The table below lists the maximum zone-centre phonon frequency without LO shift, elastic constant C12, Young's modulus and density of 10 crystals of four elements. All values were calculated with PBE in VASP. PBE usually gives volumes slightly larger than measured, and so densities slightly too low.

```
crystal	structure	max. phonon at Γ, no LO shift (cm⁻¹)	C12 (GPa)	Young's modulus (GPa)	density (g/cm³)
K2Pb2SbP	P3m1	224.83	12.3	27.51	4.9
YSc2GaN4	P4/mmm	716.48	52.8	290.90	5.2
Zn4CdSeS4	R3m	319.18	46.0	69.46	4.4
Li3LaAsP	P3m1	423.06	22.4	99.27	4.0
BaLiGaF6	P312	503.32	32.6	57.53	4.0
Al4GaAs4P	R3m	423.50	41.8	103.54	3.7
Li2LuInO4	I-4m2	521.92	162.9	110.57	6.6
Mg3HgSeS3	P3m1	358.72	42.7	46.45	3.7
La2SnPbO6	R-3	565.31	90.8	104.25	7.0
Ga3B2SbAs4	R3m	629.67	37.5	113.11	5.2
```

The Young's modulus spans a range from 27.51 GPa for K2Pb2SbP up to 290.90 GPa for YSc2GaN4, which mark the lowest and highest values in the set. Crystals with a higher maximum zone-centre phonon frequency without LO shift tend to have a higher Young's modulus as well, though the trend has exceptions. A case that breaks the pattern is BaLiGaF6. Its maximum zone-centre phonon frequency without LO shift of 503.32 cm⁻¹ is higher than the 423.06 cm⁻¹ of Li3LaAsP, and yet its Young's modulus, at 57.53 GPa, is lower than the 99.27 GPa of Li3LaAsP. If you separate out the 4 crystals that contain gallium, their mean Young's modulus comes to 141.27 GPa. The remaining crystals have a mean of 76.25 GPa.